**Calculated net spin moment per atom, density and volume per atom for crystals of space group I4_1/amd**

Below are 13 crystals of space group I4_1/amd, each with its net spin moment per atom, density and volume per atom as calculated with PBEsol in VASP 6.6.1.

```
crystal,net moment per atom (μB),density (g/cm³),volume per atom (Å³)
GdNbO4,1.2,5.875,14.80
PaCl4,0.2,4.830,25.64
PrO2,0.3,5.527,17.32
Fe2AsO5,0.0,4.588,12.06
Fe2PO5,0.0,4.177,11.06
EuVO4,1.0,5.347,13.82
Fe2NO5,0.0,4.330,9.86
Cr2CuS4,0.7,4.328,16.21
PaBr4,0.2,6.018,30.39
Mn3GaCo4,1.5,8.789,11.11
FePt,1.6,15.495,13.45
MgFe2O4,0.0,4.491,10.56
Fe2SbO5,0.0,4.864,13.38
```

Crystals with a higher density mostly have a larger net spin moment per atom too. Cr2CuS4 and Fe2SbO5 are one counterexample. The density of Fe2SbO5 (4.864 g/cm³) is higher than that of Cr2CuS4 (4.328 g/cm³), but the net spin moment per atom of Fe2SbO5 (0.0 μB) is smaller than that of Cr2CuS4 (0.7 μB). Fe2NO5 (density 4.330 g/cm³) and Cr2CuS4 (density 4.328 g/cm³) are nearly level in density. In net spin moment per atom they differ clearly, 0.0 μB against 0.7 μB.